Table of minimum optical phonon frequency, maximum zone-centre phonon frequency without LO shift and formation energy for crystals that contain titanium

The table below covers 16 crystals that contain titanium. For each one it gives the minimum optical phonon frequency, maximum zone-centre phonon frequency without LO shift and formation energy as I computed them with MACE-MPA-0 in MACE.

| crystal | structure | min. optical phonon at Γ (cm⁻¹) | max. phonon at Γ, no LO shift (cm⁻¹) | formation energy (eV/atom) |
|---|---|---|---|---|
| BaCaTiO4 | I4mm | -93.83 | 592.7 | -3.10 |
| TiSiO4 | P-6m2 | -63.73 | 1154.7 | -3.05 |
| HfTiNbO6 | Imm2 | -104.03 | 619.9 | -3.02 |
| NaLaTi2S6 | P4/mmm | -106.47 | 359.6 | -1.37 |
| Ba2Ti2Te3Se3 | P-6m2 | -35.17 | 258.9 | -1.29 |
| Ti2SnO | Cmmm | 23.26 | 456.2 | -1.18 |
| Ti3WSi4 | Pm | 108.87 | 424.6 | -0.60 |
| Ti4Pd3Ir | P4/mmm | -87.75 | 254.8 | -0.59 |
| TiSn3S8 | R-3m | 53.30 | 319.9 | -0.59 |
| TiMoC | R3m | 152.87 | 502.0 | -0.46 |
| Ti3TaSi4 | Pmmm | 34.89 | 378.0 | -0.46 |
| TiWC | R3m | 182.91 | 599.0 | -0.42 |
| TiCoSiGe | Pmn2_1 | -63.84 | 328.6 | -0.39 |
| TiCr2WC2 | P4mm | 122.27 | 624.1 | -0.35 |
| Ti12TlSnPb2 | P-6m2 | 59.33 | 190.7 | -0.11 |
| TiVSi | half-Heusler | 205.26 | 365.8 | 0.34 |

I see a tendency for a higher minimum optical phonon frequency to come with a higher formation energy, with a few entries that don't follow it. One case that doesn't fit is Ti3WSi4 compared with TiCoSiGe. The minimum optical phonon frequency of Ti3WSi4 is 108.87 cm⁻¹ and that of TiCoSiGe is -63.84 cm⁻¹, but the formation energy of Ti3WSi4 (-0.60 eV/atom) is lower than the -0.39 eV/atom of TiCoSiGe.

Another exception is Ba2Ti2Te3Se3: its minimum optical phonon frequency is higher than that of Ti4Pd3Ir (-35.17 cm⁻¹ against -87.75 cm⁻¹), yet its formation energy is lower (-1.29 eV/atom against -0.59 eV/atom). The mean minimum optical phonon frequency is 152.68 cm⁻¹ among the 3 crystals that contain carbon, against -5.38 cm⁻¹ among those that don't. In the table I list imaginary frequencies as negative numbers, so any negative entry means the structure is not stable in this form.